Collected below are 10 crystals that contain iodine and their minimum optical phonon frequency, effective hole mass and elastic constant C12, each value the result of a PBEsol calculation in VASP 6.6.1.

\begin{tabular}{lrrrr}
\hline
crystal & structure & min. optical phonon at Γ (cm⁻¹) & hole mass (mₑ) & C12 (GPa) \\
\hline
Cs3I2Br & I4/mmm & 16 & 1.129 & 11.9 \\
Na3LiI4 & P-43m & 19 & 1.281 & 11.7 \\
LiSe3I & P6\_3 & 20 & 1.582 & 6.3 \\
NaAg3I4 & P-43m & 29 & 0.508 & 23.9 \\
NaAg2IBr2 & P3m1 & 34 & 0.768 & 29.4 \\
In3IBr2 & P-6m2 & 37 & 0.172 & 15.5 \\
CuI & wurtzite & 38 & 0.441 & 40.2 \\
PbIF & P4/nmm & 41 & 0.848 & 22.4 \\
Mg2AsI & P3m1 & 42 & 0.294 & 32.0 \\
SrIF & P6\_3/mmc & 54 & 0.672 & 39.5 \\
\hline
\end{tabular}

By and large, the higher the minimum optical phonon frequency, the higher the elastic constant C12. The tendency has exceptions, among them LiSe3I and Cs3I2Br. Although the minimum optical phonon frequency of LiSe3I is higher, at 20 cm⁻¹ against 16 cm⁻¹, its elastic constant C12 is lower: 6.3 GPa against 11.9 GPa. Looking at minimum optical phonon frequency alone, SrIF leads with 54 cm⁻¹, and Cs3I2Br trails with 16 cm⁻¹.